We calculate the volume per atom and formation energy of 14 crystals that contain boron with rVV10, using VASP 6.6.1, and collect the results in the table below.

```
crystal	volume per atom (Å³)	formation energy (eV/atom)
BN (zinc blende)	6.013	-1.257
ScB2N3 (R32)	11.633	-0.926
AlB2N3 (R32)	10.871	-0.877
AlGa2B2N5 (Imm2)	9.130	-0.743
Al3BN4 (P-6m2)	12.453	-0.720
ScB2N3 (P-6m2)	10.326	-0.365
B4AsN3 (Amm2)	11.318	-0.275
InB2N3 (R32)	14.219	-0.268
AlB2SbN2 (Cm)	16.225	-0.164
FeBN2 (P-6m2)	11.219	0.051
InB2N3 (P-6m2)	11.772	0.080
Al2B2P3N (P-6m2)	18.907	0.145
GaB2Sb3 (Imm2)	22.157	0.327
AlB5Sb6 (P-62m)	25.656	0.841
```

A larger volume per atom largely goes together with a higher formation energy, though not for every pair of crystals. The tendency does not hold for ScB2N3 (R32) and ScB2N3 (P-6m2). With a volume per atom of 11.633 Å³, ScB2N3 (R32) exceeds ScB2N3 (P-6m2) (10.326 Å³) in this respect, but its formation energy of -0.926 eV/atom is lower than that of ScB2N3 (P-6m2), which is -0.365 eV/atom.

Another exception involves Al3BN4 and FeBN2. The volume per atom of Al3BN4 is larger, at 12.453 Å³ compared with 11.219 Å³, but its formation energy of -0.720 eV/atom is lower than the 0.051 eV/atom of FeBN2. Separating the 3 crystals that contain antimony from the rest gives mean values of formation energy of 0.335 eV/atom and -0.469 eV/atom, respectively.